# Comparing band gap, energy above the bulk and electron affinity across single layers

The table below lists the band gap, energy above the bulk and electron affinity of 10 single layers, all calculated with LDA in SIESTA 5.4.2.

```
crystal,band gap (eV),energy above the bulk (J/m²),electron affinity (eV)
MgIBr,3.7,0.188,2.42
YIO,3.4,0.180,2.99
Ga2SeS,2.4,0.214,3.68
P,0.6,0.509,4.28
Bi2S2O,0.9,0.623,4.47
GeSnBi4Te8,0.7,0.341,4.47
ZrIN,1.2,0.219,4.65
Y2Se3,2.0,0.179,4.90
Ge2Bi2Se5,0.7,0.351,5.02
PbF4,2.3,0.491,8.31
```

Bi2S2O comes out with the highest energy above the bulk in the table, 0.623 J/m², while Y2Se3 has the lowest, 0.179 J/m². When we compare the energy above the bulk with the band gap, we see that a higher energy above the bulk usually comes with a smaller band gap. MgIBr and Y2Se3 depart from this pattern. The energy above the bulk is higher for MgIBr (0.188 J/m²) than for Y2Se3 (0.179 J/m²), yet the band gap of MgIBr, at 3.7 eV, is larger than the 2.0 eV found for Y2Se3. PbF4 compared with GeSnBi4Te8 does not follow the tendency either. With 0.491 J/m² against 0.341 J/m², PbF4 has the higher energy above the bulk, yet PbF4 has a band gap of 2.3 eV, which is larger than the 0.7 eV we got for GeSnBi4Te8. Although YIO and Y2Se3 are very close in energy above the bulk, at 0.180 J/m² and 0.179 J/m², their band gaps of 3.4 eV and 2.0 eV are far apart. For the 3 crystals in the table that contain iodine, the mean energy above the bulk comes to 0.196 J/m². For all the others it is 0.387 J/m².